For 12 single layers, we calculated the net spin moment per atom and density of states near the Fermi level with LDA, using SIESTA 5.4.2. The results are collected in the table that follows. The crystal structures used here had been relaxed beforehand with a different method, rev-vdW-DF2.

| crystal | net moment per atom (μB) | DOS within 0.2 eV of the Fermi level (states/eV per atom) |
|---|---|---|
| Fe2NiSe3 | 0.0 | 0.66 |
| CoSnCl6 | 0.4 | 0.82 |
| MnGa2S4 | 0.6 | 0.35 |
| CrAsSe4 | 0.3 | 0.51 |
| TaCrTe4 | 0.4 | 0.32 |
| CrPt3Se8 | 0.2 | 0.50 |
| TiCl3 | 0.2 | 0.67 |
| CrSbS3 | 0.6 | 0.48 |
| CrTe2 | 0.8 | 0.65 |
| FeI2 | 1.3 | 1.29 |
| Fe2PBr | 1.2 | 0.71 |
| CuCl2 | 0.0 | 1.05 |

Knowing the net spin moment per atom of a crystal here tells us little about its density of states near the Fermi level. Of the crystals in the table, 3 contain selenium. Their mean net spin moment per atom is 0.2 μB, against 0.6 μB for the others.